The table below gives the band gaps of 13 crystals of space group P4/m that contain oxygen, as calculated with HSE06@PBE in GPAW 26.7.0. All structures used here had first been relaxed with PBEsol. The mean atomic mass in the table was not calculated but follows from the formula of each crystal.

| crystal | band gap (eV) | mean atomic mass (u) |
|---|---|---|
| Sr2ZrPbO6 | 3.00 | 57 |
| TaNbAg2O6 | 3.07 | 59 |
| Li2NbSbO6 | 3.40 | 32 |
| HfSnPb2O6 | 3.45 | 81 |
| Na2TaNbO6 | 3.83 | 42 |
| Li2HfWO6 | 3.88 | 47 |
| Li2TaNbO6 | 3.92 | 38 |
| Li2WSnO6 | 3.95 | 41 |
| Sr4Ta2AlGaO12 | 4.86 | 50 |
| Sr2ZrSnO6 | 5.18 | 48 |
| Sr2HfSnO6 | 5.39 | 57 |
| Sr4Zr3HfO12 | 5.67 | 50 |
| Sr4ZrHf3O12 | 5.83 | 58 |

The band gap ranges from 3.00 eV for Sr2ZrPbO6 to 5.83 eV for Sr4ZrHf3O12. No clear relation between the mean atomic mass and the band gap can be seen in this table. The 6 crystals that contain strontium have a mean band gap of 4.99 eV, and the others one of 3.64 eV. These results say nothing about whether each crystal can be made, and some of the crystals exist only on paper.